The table below lists the maximum gap near the Fermi level and maximum atomic spin moment of 10 point defects in crystals that contain oxygen, calculated with PBE in Quantum ESPRESSO.

```
crystal    crystal structure                                            defect  max. gap near the Fermi level (eV)  max. spin moment of an atom (μB)
Ni2SiO4               spinel               Si-on-Ni antisite, cell of 28 atoms                                 0.3                              1.48
LiAlO2              P4_12_12                                           6.25% N                                 2.9                              0.56
SrCaW2O8                 I-4                        Ta-doped, cell of 24 atoms                                 4.0                              0.16
LuBO3                   R-3c                        Si-doped, cell of 30 atoms                                 2.7                              0.09
Al3GaO6                   R3        Al vacancy (site 1 of 3), cell of 39 atoms                                 4.3                              0.36
AlFeBi2O6                 R3                        Sn-doped, cell of 30 atoms                                 1.0                              3.65
CrAl3O6                   R3                        Si-doped, cell of 40 atoms                                 2.2                              2.59
ZrO2                    Ccce  12.5% F, +1.5% biaxial strain in the (110) plane                                 3.8                              0.17
Zr3HfO8                 Pmm2                         N-doped, cell of 24 atoms                                 2.7                              0.52
Si3SnO8                 C2/m                                           4.17% N                                 1.7                              0.62
```

- Of all entries, the Al vacancy in Al3GaO6 had the largest maximum gap near the Fermi level (4.3 eV) and the Si-on-Ni antisite in Ni2SiO4 the smallest (0.3 eV).
- Crystals with a larger maximum atomic spin moment generally had a smaller maximum gap near the Fermi level.
- The Al vacancy in Al3GaO6 and Si-doped LuBO3 went against this trend. The Al vacancy in Al3GaO6 had the larger maximum atomic spin moment of the two (0.36 μB against 0.09 μB), yet its maximum gap near the Fermi level was larger: 4.3 eV against 2.7 eV.